Collected below are 14 films with (001) faces and their work function and surface energy, each value the result of a PBE calculation in GPAW.

```
crystal       crystal structure    film  work function (eV)  surface energy (J/m²)
RuSi(001)                 P2_13  21.3 Å                 4.7                  2.062
CoIrSi2(001)               P2_1   9.3 Å                 4.6                  1.487
Ni2Ge(001)                 Pnma   7.3 Å                 4.6                  1.547
CoReP(001)                 Pnma  10.1 Å                 4.5                  2.228
CuAuSn(001)              I4/mmm  19.4 Å                 4.5                  0.653
Hg2As3I(001)               C2/c  12.5 Å                 4.4                  0.436
AuSb2(001)                 Pa-3  13.6 Å                 4.4                  0.330
Al(001)                     fcc  16.1 Å                 4.3                  0.939
W(001)                      bcc  20.7 Å                 4.1                  4.025
MgPb(001)                  C2/m  21.4 Å                 3.9                  0.351
Sr2CuO4(001)             I4/mmm  18.6 Å                 3.8                  0.512
Ta(001)                     bcc   8.3 Å                 3.8                  2.496
HfTi4N5(001)               Immm  15.3 Å                 3.0                  2.605
HfN(001)              rock salt  20.4 Å                 2.3                  1.484
```

As for work function and surface energy, the table gives no sign that one tracks the other. W(001) tops the list for surface energy with 4.025 J/m², while AuSb2(001) comes last with 0.330 J/m².